We calculate the density of states near the Fermi level, elastic constant C13 and Poisson's ratio of 9 crystals that contain selenium with PBE+D3(BJ), using the unnamed code, and collect the values in the table below.

```
crystal     structure  DOS within 0.2 eV of the Fermi level (states/eV per atom)  C13 (GPa)  Poisson's ratio
Ni2TeSe          P4mm                                                       0.91         31            0.262
PtMoTe2Se2       P3m1                                                       0.47         27            0.255
TiSe2       CdI2 type                                                       0.31         18            0.214
Ti2SeS3          P3m1                                                       0.22         13            0.197
Ti3SeS5          P3m1                                                       0.21         13            0.197
ZrTeSe           P3m1                                                       0.26         13            0.205
HfTiSe4         P-3m1                                                       0.20         12            0.204
TiTaSe4         P-6m2                                                       0.65         12            0.225
HfTeSe           P3m1                                                       0.22         11            0.201
```

Averaged over the 4 crystals that contain tellurium, the Poisson's ratio is 0.231, compared with 0.207 for the rest. Crystals with a higher Poisson's ratio mostly have a higher density of states near the Fermi level as well. Counter to this tendency, the density of states near the Fermi level of HfTiSe4 (0.20 states/eV per atom) is lower than that of Ti2SeS3 (0.22 states/eV per atom), even though the Poisson's ratio of HfTiSe4 is higher (0.204 vs 0.197).